Density and mean nearest-neighbour distance, calculated for crystals that contain oxygen

For each of 12 crystals that contain oxygen, the table gives the density and mean nearest-neighbour distance as calculated with SevenNet-0+D3(BJ) in SevenNet 0.13.0.

| crystal | structure | density (g/cm³) | mean nearest-neighbour distance (Å) |
|---|---|---|---|
| ZrCuTeO6 | P4_2nm | 5.9 | 1.98 |
| SrTiO3 | P4mm | 5.1 | 2.10 |
| SiO2 | Pbcn | 4.3 | 1.77 |
| TiGeO4 | P6_3mc | 2.2 | 1.75 |
| HfO2 | fluorite | 10.9 | 2.19 |
| SrHfTiPbO6 | Pmmm | 7.8 | 2.15 |
| H4CN2O | P-42_1m | 1.4 | 1.08 |
| LiLa4CuO8 | Cmmm | 6.9 | 2.12 |
| LuAlO3 | I4/mcm | 8.5 | 1.94 |
| CaTiO3 | cubic perovskite | 3.9 | 2.09 |
| YCuO2 | R-3m | 5.0 | 1.94 |
| HfO2 | C2/m | 8.0 | 1.99 |

The mean nearest-neighbour distance of HfO2 (fluorite) is the largest in the table, at 2.19 Å, and that of H4CN2O the smallest, at 1.08 Å. The mean nearest-neighbour distance and the density broadly move together: crystals with a larger mean nearest-neighbour distance generally have a higher density. SrTiO3 and LuAlO3 run against this: SrTiO3 has the larger mean nearest-neighbour distance (2.10 Å against 1.94 Å), yet its density is lower, 5.1 g/cm³ against 8.5 g/cm³.